## Table of density, lattice parameter a and density of states near the Fermi level for crystals of space group P4/nmm

For 6 crystals of space group P4/nmm, the density, lattice parameter a and density of states near the Fermi level were calculated with BEEF-vdW, using VASP 6.6.1, and are listed below. The mean atomic mass requires no calculation. It is fixed by the formula.

```
crystal  density (g/cm³)  a (Å)  mean atomic mass (u)  DOS within 0.2 eV of the Fermi level (states/eV per atom)
TaWGe             14.500  3.778                145.81                                                        0.7
NiPtGe            12.751  3.684                108.80                                                        0.2
TaVGe             10.923  3.610                101.51                                                        0.6
TiTa              10.686  3.313                114.41                                                        1.9
NiPdGe             9.311  3.656                 79.25                                                        0.2
LaMnGe             6.821  4.133                 88.83                                                        0.9
```

The density ranges from 6.821 g/cm³ for LaMnGe to 14.500 g/cm³ for TaWGe. Across the table, the mean atomic mass mostly increases with the density. The tendency does not hold for NiPtGe compared with TiTa. Although the density of NiPtGe is higher, at 12.751 g/cm³ against 10.686 g/cm³, its mean atomic mass of 108.80 u is lower than the 114.41 u of TiTa. TiTa has the heavier atoms, yet it is less dense than NiPtGe. Its atoms take up more room, 17.8 Å³ per atom against 14.2 Å³. Since density is mean atomic mass divided by volume per atom, this accounts for the difference.